Mean nearest-neighbour distance and energy above the bulk of sheets that contain sulfur

We calculated the mean nearest-neighbour distance and energy above the bulk of 10 sheets that contain sulfur with HSE06+D3, using VASP 6.6.1, and collected the results in the table below.

```
crystal             form  mean nearest-neighbour distance (Å)  energy above the bulk (J/m²)
SiS             4 layers                               2.1439                          0.19
SiS2            3 layers                               2.2884                          0.27
SbS2            2 layers                               2.2912                          0.39
ZrS3        single layer                               2.3219                          0.26
Mo2SeS3         2 layers                               2.4012                          0.37
Mo4Se7S     single layer                               2.4650                          0.34
InS             2 layers                               2.5178                          0.20
ZrHf4S10        2 layers                               2.5346                          0.25
Hf2TiSe4S2      2 layers                               2.5455                          0.27
InSbS           4 layers                               2.6202                          0.23
```

SbS2 has the highest energy above the bulk in the table, at 0.39 J/m². SiS has the lowest energy above the bulk, at 0.19 J/m². Knowing the energy above the bulk of a crystal in this table says little about its mean nearest-neighbour distance.